# A table of work function and mean nearest-neighbour distance for films that contain tantalum

For 9 films that contain tantalum, the following table gives the work function and mean nearest-neighbour distance as calculated with PBE in VASP 6.6.1.

| crystal | crystal structure | film | work function (eV) | mean nearest-neighbour distance (Å) |
|---|---|---|---|---|
| TaWO4(010) | Cmmm | 10.6 Å | 4.603 | 1.9850 |
| TaVC(11-20) | P3m1 | 4.5 Å | 3.708 | 2.0238 |
| TiTaMo2Si4(100) | – | 8 Å, Ta at the surface | 4.464 | 2.4439 |
| TaReSi4(100) | C2/m | 15.8 Å | 5.068 | 2.5476 |
| TaWSi4(100) | Cmmm | 6.9 Å | 4.249 | 2.5807 |
| TaSi2(001) | – | 9 Å, Ta at the surface | 4.337 | 2.5891 |
| BaTaS3(10-10) | – | 12 Å, S at the surface | 3.048 | 2.6337 |
| TiTaRu2(110) | Heusler | 6.6 Å | 4.529 | 2.6483 |
| TaTe4(100) | P4/mcc | 19.8 Å | 4.702 | 2.8969 |

Of all the crystals in the table, TaTe4(100) has the largest mean nearest-neighbour distance at 2.8969 Å, while TaWO4(010) has the smallest mean nearest-neighbour distance at 1.9850 Å. We looked for a connection between the mean nearest-neighbour distance and the work function in these data, but there is no clear one. BaTaS3(10-10) and TiTaRu2(110) have nearly the same mean nearest-neighbour distance (2.6337 Å and 2.6483 Å), but their work function differs clearly (3.048 eV against 4.529 eV).